This table gives calculated values of the ionisation energy and surface energy for 8 films with (11-20) faces. All values come from r2SCAN calculations run in GPAW 26.7.0.

```
crystal            crystal structure   film  ionisation energy (eV)  surface energy (J/m²)
Cs2PtC2(11-20)                 P-3m1  5.8 Å                   1.056                   0.21
MgZn2Te3(11-20)                 P3m1  4.4 Å                   5.834                   0.27
Ga2InSbAs2(11-20)               P3m1  8.5 Å                   5.013                   0.42
AlP(11-20)                 NiAs type  7.2 Å                   5.972                   0.53
Li2S(11-20)                 P6_3/mmc  5.8 Å                   5.251                   0.53
Si3Ge4C(11-20)                  P3m1  9.4 Å                   4.726                   0.69
Ga3AlAs4(11-20)                 P3m1  6.0 Å                   5.633                   0.71
Sr2Au2AsP(11-20)               P-6m2  6.6 Å                   3.940                   0.87
```

For these crystals, knowing the surface energy tells you little about the ionisation energy.